# Results for crystals that contain oxygen: elastic constant C33, elastic constant C13, elastic constant C12 and maximum zone-centre phonon frequency without LO shift

This table records the elastic constant C33, elastic constant C13, elastic constant C12 and maximum zone-centre phonon frequency without LO shift obtained for 14 crystals that contain oxygen. All values were calculated with CHGNet 0.3.0 in the chgnet package.

```json
[
  {"crystal": "WSiO4", "structure": "P-42_1m", "C33 (GPa)": 452.14, "C13 (GPa)": 165, "C12 (GPa)": 197.92, "max. phonon at Γ, no LO shift (cm⁻¹)": 869.4},
  {"crystal": "HfO2", "structure": "P4_2/mnm", "C33 (GPa)": 381.31, "C13 (GPa)": 166, "C12 (GPa)": 188.72, "max. phonon at Γ, no LO shift (cm⁻¹)": 758.7},
  {"crystal": "InAg2SbO5", "structure": "P4mm", "C33 (GPa)": 100.62, "C13 (GPa)": 53, "C12 (GPa)": 86.10, "max. phonon at Γ, no LO shift (cm⁻¹)": 747.1},
  {"crystal": "Ba2VBiO6", "structure": "P4/mmm", "C33 (GPa)": 194.75, "C13 (GPa)": 46, "C12 (GPa)": 69.78, "max. phonon at Γ, no LO shift (cm⁻¹)": 658.5},
  {"crystal": "Sr3HfVO7", "structure": "I4mm", "C33 (GPa)": 217.03, "C13 (GPa)": 77, "C12 (GPa)": 64.51, "max. phonon at Γ, no LO shift (cm⁻¹)": 633.8},
  {"crystal": "TiAl2BiO6", "structure": "R3", "C33 (GPa)": 183.91, "C13 (GPa)": 60, "C12 (GPa)": 85.96, "max. phonon at Γ, no LO shift (cm⁻¹)": 612.8},
  {"crystal": "Sr2TiCoO6", "structure": "P4/mmm", "C33 (GPa)": 159.14, "C13 (GPa)": 75, "C12 (GPa)": 27.99, "max. phonon at Γ, no LO shift (cm⁻¹)": 604.0},
  {"crystal": "TiVO4", "structure": "R-3m", "C33 (GPa)": 279.54, "C13 (GPa)": 234, "C12 (GPa)": 178.74, "max. phonon at Γ, no LO shift (cm⁻¹)": 584.7},
  {"crystal": "LaScRuBiO6", "structure": "R3", "C33 (GPa)": 99.68, "C13 (GPa)": 97, "C12 (GPa)": 130.61, "max. phonon at Γ, no LO shift (cm⁻¹)": 572.1},
  {"crystal": "ScInO3", "structure": "R3c", "C33 (GPa)": 177.06, "C13 (GPa)": 100, "C12 (GPa)": 119.09, "max. phonon at Γ, no LO shift (cm⁻¹)": 561.8},
  {"crystal": "MnIn2FeO6", "structure": "P-6m2", "C33 (GPa)": 196.27, "C13 (GPa)": 99, "C12 (GPa)": 122.89, "max. phonon at Γ, no LO shift (cm⁻¹)": 521.1},
  {"crystal": "Sr3FeIrO6", "structure": "R-3c", "C33 (GPa)": 122.95, "C13 (GPa)": 56, "C12 (GPa)": 66.31, "max. phonon at Γ, no LO shift (cm⁻¹)": 504.8},
  {"crystal": "MgCuO2", "structure": "P3m1", "C33 (GPa)": 95.72, "C13 (GPa)": 88, "C12 (GPa)": 108.71, "max. phonon at Γ, no LO shift (cm⁻¹)": 479.6},
  {"crystal": "La2TiBiO6", "structure": "R3", "C33 (GPa)": 81.83, "C13 (GPa)": 56, "C12 (GPa)": 90.32, "max. phonon at Γ, no LO shift (cm⁻¹)": 448.5}
]
```

At 869.4 cm⁻¹, WSiO4 showed the highest maximum zone-centre phonon frequency without LO shift of the table. La2TiBiO6 showed the lowest maximum zone-centre phonon frequency without LO shift, at 448.5 cm⁻¹. Crystals with a higher elastic constant C33 mostly had a higher maximum zone-centre phonon frequency without LO shift as well. One exception was MnIn2FeO6: its elastic constant C33 was higher than that of InAg2SbO5 (196.27 GPa against 100.62 GPa), yet its maximum zone-centre phonon frequency without LO shift was lower (521.1 cm⁻¹ against 747.1 cm⁻¹). TiVO4 also departed from the tendency when compared with Ba2VBiO6. Its elastic constant C33 was higher (279.54 GPa against 194.75 GPa), but its maximum zone-centre phonon frequency without LO shift was lower (584.7 cm⁻¹ against 658.5 cm⁻¹).